Worked example: volume per atom and density for crystals of space group Fm-3m

The volume per atom and density of 6 crystals of space group Fm-3m are given below. These values come from calculations with PBE+D3 in VASP 6.6.1. Note on the mass column: it comes from the formula alone, not from the calculations.

| crystal | mean atomic mass (u) | volume per atom (Å³) | density (g/cm³) |
|---|---|---|---|
| Rb3Bi | 116.3 | 46.33 | 4.17 |
| Sr3Cd | 93.8 | 40.34 | 3.86 |
| Sr3In | 94.4 | 39.61 | 3.96 |
| Sr3Hg | 115.9 | 38.98 | 4.94 |
| K2SeBr6 | 70.7 | 32.34 | 3.63 |
| Li3Pb | 57.0 | 17.74 | 5.34 |

Of all the crystals, Rb3Bi has the largest volume per atom, with 46.33 Å³. At the other end stands Li3Pb, with 17.74 Å³. A tendency appears when we sort by the mean atomic mass. As the mean atomic mass becomes higher, the volume per atom mostly becomes larger. An example against the trend is Sr3Hg compared with Sr3Cd. With 115.9 u against 93.8 u, Sr3Hg has the higher mean atomic mass. Its volume per atom, however, is smaller: 38.98 Å³ against 40.34 Å³.